Volume per atom and minimum direct gap in a set of crystals that contain silicon

For 15 crystals that contain silicon we calculated the volume per atom and minimum direct gap with r2SCAN, using VASP, and the results are collected in the following table. Unlike the other columns, the mean atomic mass is not calculated here but taken from the formula.

| crystal | structure | mean atomic mass (u) | volume per atom (Å³) | minimum direct gap (eV) |
|---|---|---|---|---|
| CdCu2SiSe4 | I-42m | 73 | 22.42 | 0.748 |
| SiGe4 | C2/m | 64 | 22.22 | 1.012 |
| Si3Ge5 | P-43m | 56 | 21.66 | 0.732 |
| ZrSi2Ge2C | Imm2 | 51 | 19.34 | 0.492 |
| SiGe2Sn3N8 | Pm | 46 | 14.10 | 1.474 |
| La2SiGeO7 | Cm | 45 | 15.25 | 4.929 |
| ZrHfTiSiO8 | P2 | 39 | 11.93 | 3.090 |
| Zn3SiGe2N6 | C2/m | 38 | 9.21 | 1.641 |
| Si5Ge | P-6m2 | 36 | 20.49 | 1.155 |
| SnSiO4 | R-3m | 35 | 22.28 | 3.552 |
| Si7PbC8 | F-43m | 31 | 11.18 | 1.856 |
| Si3Ge3N8 | P31c | 30 | 11.33 | 4.193 |
| Si3GeC4 | P3m1 | 26 | 10.72 | 3.734 |
| ZrSi7C8 | Pm | 24 | 11.05 | 1.994 |
| TiSiO4 | Pmn2_1 | 23 | 9.10 | 2.032 |

The volume per atom spans from 9.10 Å³ for TiSiO4 to 22.42 Å³ for CdCu2SiSe4. As a rule of thumb for this table, the mean atomic mass is higher in crystals whose volume per atom is larger. The tendency does not hold everywhere. Compare SnSiO4 and SiGe2Sn3N8: the volume per atom is 22.28 Å³ for SnSiO4 and 14.10 Å³ for SiGe2Sn3N8, while the mean atomic mass is 35 u for SnSiO4 and 46 u for SiGe2Sn3N8, so the mean atomic mass of SnSiO4 is lower. Likewise, Si3Ge3N8 has a larger volume per atom than Zn3SiGe2N6 (11.33 Å³ and 9.21 Å³, respectively), while its mean atomic mass is lower (30 u against 38 u). If we split the table, the 3 crystals that contain nitrogen come to a mean volume per atom of 11.55 Å³, compared with 16.47 Å³ for the others. A similar volume per atom does not mean a similar mean atomic mass: SiGe4 has 22.22 Å³ and SnSiO4 has 22.28 Å³, but their mean atomic masses are 64 u and 35 u.